Worked example: density and mean nearest-neighbour distance of crystals that contain copper

Let us work through a set of 6 crystals that contain copper. Their density and mean nearest-neighbour distance were calculated with Quantum ESPRESSO at the LDA+U level and are listed below. The mean atomic mass needs no calculation of the electronic structure. The formula is enough to give it.

| crystal | density (g/cm³) | mean atomic mass (u) | mean nearest-neighbour distance (Å) |
|---|---|---|---|
| Ga2CuAgSe4 (I-4) | 5.8 | 78 | 2.41 |
| TaCu3As2I2 (Cmm2) | 6.9 | 97 | 2.44 |
| CuI (zinc blende) | 6.1 | 95 | 2.56 |
| AlCuTe2 (P3m1) | 5.3 | 86 | 2.55 |
| CuBr (zinc blende) | 5.5 | 72 | 2.41 |
| GaCuSe2 (I-42d) | 5.7 | 73 | 2.38 |

Now compare mean atomic mass with density. On the whole, the crystals with a higher mean atomic mass are also the ones whose density is higher. Compare AlCuTe2 and GaCuSe2. AlCuTe2 has the higher mean atomic mass, 86 u against 73 u. But its density, 5.3 g/cm³, is lower than the 5.7 g/cm³ of GaCuSe2. Density is mean atomic mass over volume per atom. The atoms of AlCuTe2 are heavier, but they also take up more room (26.89 Å³ against 21.04 Å³ for GaCuSe2), and that makes AlCuTe2 the less dense one.